Calculated volume per atom and formation energy of crystals of space group I-4m2

For 18 crystals of space group I-4m2, the volume per atom and formation energy were calculated in SevenNet 0.13.0 at the SevenNet-l3i5 level and are listed in the table. The mean atomic mass is not a calculated result. It follows from the formula.

| crystal | volume per atom (Å³) | formation energy (eV/atom) | mean atomic mass (u) |
|---|---|---|---|
| GaSb | 24.16 | 0.04 | 95.7 |
| Si9Ge | 20.74 | 0.01 | 32.5 |
| TlAgTe2 | 30.38 | -0.05 | 141.9 |
| In3SbAs2 | 31.88 | -0.19 | 102.7 |
| Ga3SbAs2 | 25.63 | -0.26 | 80.1 |
| Al3SbAs2 | 25.99 | -0.36 | 58.8 |
| Na5SrCaP3 | 26.31 | -0.54 | 33.6 |
| Cd2PbSe2S | 31.97 | -0.54 | 103.7 |
| Ti4PC | 15.09 | -0.61 | 39.1 |
| ZnCd2Se2S | 26.53 | -0.66 | 80.0 |
| HfCoNiSi2 | 13.50 | -0.77 | 70.5 |
| B7PN6 | 6.53 | -1.01 | 13.6 |
| ErAgSO | 17.89 | -1.53 | 80.8 |
| NbBiO4 | 16.29 | -1.96 | 61.0 |
| Sc3Ti2N3O4 | 11.43 | -2.20 | 28.1 |
| Li2LuInO4 | 11.60 | -2.37 | 46.0 |
| ZrHfSiGeO8 | 11.59 | -2.84 | 41.5 |
| ErTaO4 | 14.79 | -3.23 | 68.7 |

The largest volume per atom in the table belongs to Cd2PbSe2S (31.97 Å³), the smallest to B7PN6 (6.53 Å³). The volume per atom and the formation energy tend to rise together: where the volume per atom is larger, the formation energy is usually higher.

The tendency does not hold for Cd2PbSe2S and GaSb. With a volume per atom of 31.97 Å³ against 24.16 Å³, Cd2PbSe2S still has a formation energy of -0.54 eV/atom, which is lower than the 0.04 eV/atom of GaSb. The volume per atom follows no single direction down the group: Al3SbAs2 25.99 Å³, Ga3SbAs2 25.63 Å³, In3SbAs2 31.88 Å³.